**Crystals that contain oxygen: effective electron mass and band gap**

The table lists effective electron mass and band gap for 8 crystals that contain oxygen. All values were calculated with PBE in SIESTA. Before these calculations, each structure was relaxed with r2SCAN.

```
crystal     structure  electron mass (mₑ)  band gap (eV)
Li8SeS3O16         P1               1.596           4.83
ZrHfO4       P2_12_12               1.484           4.31
AlIn3O6           R32               0.203           1.76
GaInO3           R-3c               0.170           1.50
Nb2O5            Pmmn               0.629           2.16
Li2SeO4        P2_1/c               0.729           4.28
HfWO5          Pmn2_1               0.758           0.95
Li4SeSO8          P-1               1.054           4.50
```

For effective electron mass, Li8SeS3O16 leads with 1.596 mₑ. GaInO3 comes last with 0.170 mₑ. Sorting by band gap roughly sorts by effective electron mass too. The crystals with a larger band gap mostly show a larger effective electron mass.

The trend fails for AlIn3O6 and HfWO5. By band gap, AlIn3O6 is ahead: 1.76 eV against 0.95 eV. By effective electron mass, the result is smaller for AlIn3O6: 0.203 mₑ against 0.758 mₑ. A mean effective electron mass of 1.126 mₑ holds for the 3 crystals that contain selenium. The remaining ones average 0.649 mₑ.